### Point defects in crystals that contain chlorine compared by maximum shift of a host atom, outward shift of the neighbours and maximum gap near the Fermi level

The table below lists the maximum shift of a host atom, outward shift of the neighbours and maximum gap near the Fermi level of 6 point defects in crystals that contain chlorine, all calculated with LDA in CP2K.

| crystal | crystal structure | defect | max. shift of a host atom (Å) | mean outward shift of neighbours (Å) | max. gap near the Fermi level (eV) |
|---|---|---|---|---|---|
| K3I2Cl | C2/m | Cl vacancy, +2.4% biaxial strain in the (11-20) plane, cell of 23 atoms | 0.203 | 0.110 | 2.6 |
| CuBiSCl2 | Cmcm | Bi-on-S antisite, cell of 30 atoms | 0.795 | 0.331 | 0.3 |
| AgCl | rock salt | Ag vacancy, cell of 31 atoms | 0.065 | 0.065 | 0.7 |
| BiSCl | Pnma | Cl-on-S antisite, cell of 24 atoms | 0.282 | 0.146 | 1.6 |
| Ti2BrN2Cl | R3m | N-on-Cl antisite, cell of 24 atoms | 0.224 | 0.031 | 1.0 |
| Cd2I3Cl | R-3m | Cl-on-I antisite, cell of 24 atoms | 0.127 | -0.039 | 1.8 |

As a rule, a larger maximum shift of a host atom goes along with a larger outward shift of the neighbours in this table, though it doesn't hold for every pair. It doesn't hold for the N-on-Cl antisite in Ti2BrN2Cl and the Cl vacancy in K3I2Cl. With 0.224 Å against 0.203 Å, the N-on-Cl antisite in Ti2BrN2Cl has the larger maximum shift of a host atom of the two, yet its outward shift of the neighbours (0.031 Å) is smaller than that of the Cl vacancy in K3I2Cl (0.110 Å). At the top end for maximum shift of a host atom is the Bi-on-S antisite in CuBiSCl2 with 0.795 Å. At the bottom is the Ag vacancy in AgCl with 0.065 Å.